# Density and Young's modulus of crystals that contain gallium

We calculated the density and Young's modulus of 19 crystals that contain gallium with PET-OMAD-S, using UPET. The results are collected in the table.

| crystal | structure | density (g/cm³) | Young's modulus (GPa) |
|---|---|---|---|
| Ga3InAsN3 | Cm | 5.63 | 109 |
| GaInF6 | R-3 | 4.63 | 61 |
| Al5GaAsP5 | Pmm2 | 2.89 | 106 |
| Al4Ga4P7N | Cm | 3.38 | 116 |
| Y4AlGaN6 | P-3m1 | 5.97 | 165 |
| Al3Ga2Sb2As2P | Cm | 4.37 | 82 |
| Li2GaInTe4 | I-4 | 4.77 | 31 |
| GaIn3Sb4 | P3m1 | 5.66 | 52 |
| AlGa2InSb3As | Cm | 5.23 | 65 |
| Ga2HgTe4 | I-42m | 6.52 | 35 |
| Ga2InP3 | Imm2 | 4.42 | 96 |
| GaPt3 | I4/mcm | 18.47 | 176 |
| Al4GaSb4As | Cm | 4.43 | 75 |
| GaIn2P3 | I-4m2 | 4.61 | 88 |
| Y5GaN6 | P-6m2 | 5.19 | 118 |
| Y2ScGaN4 | R3m | 5.91 | 192 |
| Ga2InSbN2 | P3m1 | 6.65 | 54 |
| Al3GaIr4 | Im-3m | 14.19 | 264 |
| AlGa2P3 | P3m1 | 3.55 | 112 |

Al3GaIr4 came out with the highest Young's modulus, 264 GPa, while Li2GaInTe4 had the lowest Young's modulus, 31 GPa. Sorting the crystals by Young's modulus did not bring the density into any clear order. We split the table into the 3 crystals that contain yttrium and the rest. Their mean Young's moduli were 158 GPa and 95 GPa.